## Crystals of space group Cmmm: density of states near the Fermi level, mean nearest-neighbour distance, formation energy and density

Below, density of states near the Fermi level, mean nearest-neighbour distance, formation energy and density for 16 crystals of space group Cmmm. All of it was calculated in the unnamed plane-wave code at the PBE level.

```
crystal      DOS within 0.2 eV of the Fermi level (states/eV per atom)  mean nearest-neighbour distance (Å)  formation energy (eV/atom)  density (g/cm³)
TiAl2                                                            0.448                                2.732                       −0.43              3.5
Ta2Ag                                                            0.925                                2.790                        0.30             14.5
Ag2Ir3Ru5                                                        1.274                                2.689                        0.40             14.6
Hf4CN3                                                           0.274                                2.277                       −1.54             13.3
AgRe2                                                            0.915                                2.713                        0.64             17.1
VBiSe2O2                                                         0.547                                2.214                       −0.91              6.6
LaGa2Ni                                                          0.728                                2.646                       −0.63              7.0
La2AlGa3Ni2                                                      0.751                                2.646                       −0.63              6.5
TaNbO4                                                           0.506                                2.032                       −2.54              7.8
NbRuO4                                                           0.566                                2.014                       −1.80              6.2
BiPSe2O2                                                         0.314                                2.119                       −0.42              6.1
NbVO4                                                            0.560                                2.000                       −2.47              5.2
Fe3Co                                                            0.717                                2.455                       −0.01              8.2
LaNiHgSi                                                         0.677                                2.595                       −0.51              8.5
TiNbAl6                                                          0.322                                2.714                       −0.41              3.9
Fe2Co3Pt                                                         0.854                                2.450                       −0.02             10.9
```

Ta2Ag has the largest mean nearest-neighbour distance in the table, 2.790 Å, while NbVO4 has the smallest, 2.000 Å. A higher formation energy usually comes with a larger mean nearest-neighbour distance here, with some exceptions. Compare Fe3Co and TiAl2. The formation energy of Fe3Co is higher (−0.01 eV/atom against −0.43 eV/atom), but its mean nearest-neighbour distance is smaller (2.455 Å against 2.732 Å). Compare BiPSe2O2 with LaGa2Ni as well. The formation energy is higher for BiPSe2O2, −0.42 eV/atom against −0.63 eV/atom, yet the mean nearest-neighbour distance of BiPSe2O2 is smaller: 2.119 Å against 2.646 Å for LaGa2Ni.